**Calculated lattice parameter a and maximum zone-centre phonon frequency without LO shift of crystals with the wurtzite structure**

Calculations with optB88-vdW in SIESTA 5.4.2 supply the lattice parameter a and maximum zone-centre phonon frequency without LO shift of the 10 crystals with the wurtzite structure gathered in the following table.

| crystal | a (Å) | max. phonon at Γ, no LO shift (cm⁻¹) |
|---|---|---|
| MgTe | 4.61 | 260 |
| CdSe | 4.38 | 181 |
| SiSn | 4.31 | 342 |
| HgS | 4.25 | 288 |
| CdS | 4.19 | 290 |
| MgS | 4.07 | 337 |
| ZnS | 3.86 | 331 |
| InN | 3.59 | 543 |
| GaN | 3.23 | 655 |
| BN | 2.56 | 1122 |

Of the crystals listed, BN has the highest maximum zone-centre phonon frequency without LO shift, 1122 cm⁻¹, and CdSe the lowest, 181 cm⁻¹. In general, a larger lattice parameter a goes with a lower maximum zone-centre phonon frequency without LO shift, though not in every case. For SiSn, the lattice parameter a of 4.31 Å exceeds the 4.19 Å of CdS, yet its maximum zone-centre phonon frequency without LO shift is higher, 342 cm⁻¹ against 290 cm⁻¹, contrary to the trend. In the series ZnS 331 cm⁻¹, CdS 290 cm⁻¹, HgS 288 cm⁻¹, the maximum zone-centre phonon frequency without LO shift decreases steadily from one member to the next. The 3 crystals that contain nitrogen have a mean maximum zone-centre phonon frequency without LO shift of 773 cm⁻¹, the others one of 290 cm⁻¹.